**Table of ionisation energy, electron affinity, mean nearest-neighbour distance and band gap for single layers that contain sulfur**

We calculate the ionisation energy, electron affinity, mean nearest-neighbour distance and band gap of 9 single layers that contain sulfur with PBEsol in GPAW, and the table below gives the results.

| crystal | ionisation energy (eV) | electron affinity (eV) | mean nearest-neighbour distance (Å) | band gap (eV) |
|---|---|---|---|---|
| CaAl2S4 | 5.4 | 3.687 | 2.296 | 1.7 |
| Pt3SnS8 | 6.1 | 4.845 | 2.397 | 1.3 |
| Hf2Pt2Se3S5 | 5.7 | 4.797 | 2.477 | 0.9 |
| Bi6Te6SeS2 | 5.4 | 4.570 | 3.005 | 0.8 |
| Bi2Se2S | 5.9 | 5.105 | 2.860 | 0.8 |
| Sn4TeSeS2 | 4.2 | 3.356 | 2.659 | 0.8 |
| Zr3TeSeS4 | 5.7 | 5.215 | 2.593 | 0.5 |
| Ge2Sb2S5 | 5.4 | 4.938 | 2.658 | 0.5 |
| ZrTi2S6 | 5.9 | 5.692 | 2.420 | 0.2 |

The electron affinity ranges from 3.356 eV for Sn4TeSeS2 to 5.692 eV for ZrTi2S6. As a tendency, the table pairs a larger electron affinity with a higher ionisation energy. Zr3TeSeS4 and Pt3SnS8 go against this tendency. The electron affinity of Zr3TeSeS4 is larger (5.215 eV against 4.845 eV), yet its ionisation energy is lower (5.7 eV against 6.1 eV).